We consider here 10 crystals of space group I4_1/amd, whose formation energy, density and volume per atom were computed with PET-MAD-S 1.6 in UPET and are listed in the table that follows.

```json
[
  {"crystal": "In2S3", "formation energy (eV/atom)": -0.79, "density (g/cm³)": 4.521, "volume per atom (Å³)": 23.93},
  {"crystal": "LaSi2", "formation energy (eV/atom)": -0.70, "density (g/cm³)": 5.018, "volume per atom (Å³)": 21.52},
  {"crystal": "ThGe2", "formation energy (eV/atom)": -0.55, "density (g/cm³)": 9.286, "volume per atom (Å³)": 22.49},
  {"crystal": "NaReS4", "formation energy (eV/atom)": -0.49, "density (g/cm³)": 3.371, "volume per atom (Å³)": 27.71},
  {"crystal": "ThPb", "formation energy (eV/atom)": -0.46, "density (g/cm³)": 11.993, "volume per atom (Å³)": 30.41},
  {"crystal": "InAgSe2", "formation energy (eV/atom)": -0.44, "density (g/cm³)": 6.978, "volume per atom (Å³)": 22.64},
  {"crystal": "Li2AgSn2", "formation energy (eV/atom)": -0.33, "density (g/cm³)": 5.694, "volume per atom (Å³)": 20.95},
  {"crystal": "Si2Ge", "formation energy (eV/atom)": 0.00, "density (g/cm³)": 3.403, "volume per atom (Å³)": 20.95},
  {"crystal": "NbIn", "formation energy (eV/atom)": 0.01, "density (g/cm³)": 8.756, "volume per atom (Å³)": 19.70},
  {"crystal": "Si2C", "formation energy (eV/atom)": 0.12, "density (g/cm³)": 2.969, "volume per atom (Å³)": 12.71}
]
```

The formation energy and the volume per atom broadly move in opposite directions: where the one is higher, the other is usually smaller. Compare ThPb with LaSi2: the formation energy is higher for ThPb (−0.46 eV/atom, against −0.70 eV/atom), whereas the volume per atom is larger (30.41 Å³, against 21.52 Å³). Of the crystals in the table, ThPb has the largest volume per atom, at 30.41 Å³, and Si2C the smallest, at 12.71 Å³. For the other crystals the mean volume per atom is 23.98 Å³, while for the 3 that contain silicon it is 18.39 Å³.